**Calculated defect formation energy and maximum gap near the Fermi level of nitrogen vacancies**

The table below lists the defect formation energy and maximum gap near the Fermi level of 13 nitrogen vacancies, calculated with PBEsol in VASP 6.6.1.

```
crystal,crystal structure,defect,defect formation energy (eV),max. gap near the Fermi level (eV)
Al2B3N5,C2,"N vacancy (site 1 of 3), cell of 29 atoms",5.41,1.82
YAl2N3,Cmc2_1,"N vacancy (5-fold site), cell of 35 atoms",4.81,1.37
YScAl4N6,Cm,"N vacancy (site 2 of 4), cell of 35 atoms",4.73,1.83
TiSiN2O,Cc,"N vacancy (next to 2 Si and 1 Ti), cell of 29 atoms",4.40,1.63
Sc3GaInN5,Cm,"N vacancy (next to 1 Ga and 5 Sc), cell of 29 atoms",3.54,0.34
ScGaN2,R-3m,"N vacancy, cell of 27 atoms",3.36,0.74
ScAl3Ga4N8,Pm,"N vacancy (site 1 of 8), cell of 31 atoms",3.12,1.01
YScInN3,I4mm,"N vacancy (next to 1 In, 4 Sc and 1 Y), cell of 29 atoms",2.58,0.50
Ge2SiN4,Pm,"N vacancy (site 8 of 8), cell of 27 atoms",2.54,0.63
YSc2InN4,I-4m2,"N vacancy (next to 2 In, 3 Sc and 1 Y), −0.75% biaxial strain in the (001) plane, cell of 39 atoms",2.16,0.32
Si2GeSn3N8,Pm,"N vacancy (site 6 of 8), cell of 27 atoms",1.52,1.17
GaIn3N4,P3m1,"N vacancy (site 2 of 4), cell of 31 atoms",1.48,0.68
Cu3N,ReO3 type,"N vacancy, cell of 31 atoms",1.30,0.30
```

Across the table, the maximum gap near the Fermi level is usually larger where the defect formation energy is higher. Against this tendency, the maximum gap near the Fermi level of the N vacancy in Sc3GaInN5 is smaller than that of the N vacancy in Si2GeSn3N8, 0.34 eV as opposed to 1.17 eV, even though the N vacancy in Sc3GaInN5 has the higher defect formation energy of the two (3.54 eV as opposed to 1.52 eV).